Values of maximum shift of a host atom and outward shift of the neighbours in a set of point defects in crystals that contain silicon

We calculated the maximum shift of a host atom and outward shift of the neighbours of 13 point defects in crystals that contain silicon with GFN1-xTB, using tblite, and list them in the following table.

| crystal | crystal structure | defect | max. shift of a host atom (Å) | mean outward shift of neighbours (Å) |
|---|---|---|---|---|
| Si3Ge2 | R3m | Si vacancy (site 6 of 6), cell of 39 atoms | 0.205 | -0.12 |
| Si7SnC8 | Cm | C vacancy (site 5 of 8), cell of 31 atoms | 0.416 | -0.09 |
| SiGe2Sn | P3m1 | Ge-on-Si antisite (next to 1 Ge and 3 Sn), cell of 32 atoms | 0.035 | 0.03 |
| Si4Ge5Sn | Imm2 | Sn-on-Ge antisite (site 1 of 5), cell of 30 atoms | 0.159 | 0.14 |
| Si3Ge | R-3m | Ge vacancy, cell of 31 atoms | 0.323 | -0.29 |
| SiGe6 | R-3m | Ge vacancy (site 2 of 6), cell of 55 atoms | 0.172 | -0.16 |
| TaSi5C6 | P3m1 | Si-on-Ta antisite, cell of 48 atoms | 0.293 | -0.26 |
| SiSn | R3m | Si-on-Sn antisite (site 3 of 5), cell of 30 atoms | 0.538 | -0.31 |
| Si2GeN4 | Cc | Si-on-Ge antisite, cell of 28 atoms | 0.129 | -0.12 |
| Si7Sn | R3m | Sn-on-Si antisite (site 4 of 7), cell of 32 atoms | 0.198 | 0.18 |
| Si5Sn3 | P3m1 | Sn vacancy (next to 1 Si and 3 Sn), cell of 31 atoms | 0.663 | -0.42 |
| Si3Ge5 | P-43m | Si vacancy, cell of 31 atoms | 0.070 | -0.07 |
| Si | I4_1/amd | Si vacancy, +1% biaxial strain in the (001) plane, cell of 31 atoms | 0.505 | -0.42 |

In most cases, the larger the maximum shift of a host atom, the smaller the outward shift of the neighbours. Exceptions exist. One is the C vacancy in Si7SnC8, whose maximum shift of a host atom of 0.416 Å is larger than the 0.172 Å of the Ge vacancy in SiGe6, while its outward shift of the neighbours of -0.09 Å is larger than the -0.16 Å of the Ge vacancy in SiGe6. A further departure occurs for the Sn-on-Si antisite in Si7Sn and the Si-on-Ge antisite in Si2GeN4: although the Sn-on-Si antisite in Si7Sn has a larger maximum shift of a host atom (0.198 Å versus 0.129 Å), its outward shift of the neighbours (0.18 Å) is larger than that of the Si-on-Ge antisite in Si2GeN4 (-0.12 Å).